Crystals with the fluorite structure: electronic permittivity and band gap

We calculated the electronic permittivity and band gap for 6 crystals with the fluorite structure, using PBE in Quantum ESPRESSO 7.5, and collected the results in the table that follows. The geometries used here come from an earlier relaxation with PBEsol. Keep in mind that the mean atomic mass is fixed by the formula and isn't calculated.

```
crystal  mean atomic mass (u)  electronic relative permittivity  band gap (eV)
PbF2                     81.7                              3.33          4.426
BaF2                     58.4                              2.36          6.859
SrF2                     41.9                              2.25          7.065
CaF2                     26.0                              2.28          7.450
SiO2                     20.0                              4.34          2.084
BeF2                     15.7                              2.54          6.485
```

Looking across the table, a larger band gap tends to come with a lower electronic permittivity. The tendency does not hold for every pair. CaF2 has the larger band gap (7.450 eV against 7.065 eV for SrF2), yet its electronic permittivity of 2.28 is higher than that of SrF2, at 2.25.

The series CaF2 7.450 eV, SrF2 7.065 eV, BaF2 6.859 eV swaps a single element for the next one down its group, and the band gap goes down each time. CaF2 comes out with the largest band gap in the table, 7.450 eV, while SiO2 has the smallest, 2.084 eV.